A table of volume per atom, density and longitudinal speed of sound for crystals that contain indium

What we had here were 15 crystals that contain indium, and for each of them we calculated the volume per atom, density and longitudinal speed of sound with PET-OMAD-S, using UPET.

```
crystal	structure	volume per atom (Å³)	density (g/cm³)	longitudinal speed of sound (km/s)
GaInS3	R32	19.96	4.671	5.08
Lu3InN4	I4/mmm	12.71	11.360	5.06
GaIn3SbAs3	Pm	28.30	5.580	3.82
GaInSb2	P3m1	31.54	5.634	3.58
AlGa2In3AsP5	P1	23.10	4.438	5.08
InPt3	Cu3Au type	15.90	18.282	3.94
In2HgSe4	I-4	28.23	6.269	2.84
AlInSbAs	P3m1	28.60	4.913	4.16
GaIn3Cd2O8	R-3m	13.27	6.854	5.33
InAg9AuSn	P4mm	17.52	11.066	3.60
InB3N4	P-43m	7.99	5.278	9.52
Li2GaInTe4	I-4	30.85	4.769	2.99
GaInAsP	Pm	23.96	5.032	4.62
AlGa2In2Sb5	C222	30.99	5.385	3.73
GaIn5Sb6	P3m1	33.59	5.662	3.45
```

Crystals whose longitudinal speed of sound was higher usually had a volume per atom that was smaller, with some exceptions. One exception was AlInSbAs against InAg9AuSn. AlInSbAs had the higher longitudinal speed of sound (4.16 km/s against 3.60 km/s), yet its volume per atom was larger, 28.60 Å³ against 17.52 Å³. For Lu3InN4 and AlGa2In3AsP5 the longitudinal speed of sound was practically the same (5.06 km/s and 5.08 km/s), while the volume per atom was not, with 12.71 Å³ for Lu3InN4 and 23.10 Å³ for AlGa2In3AsP5.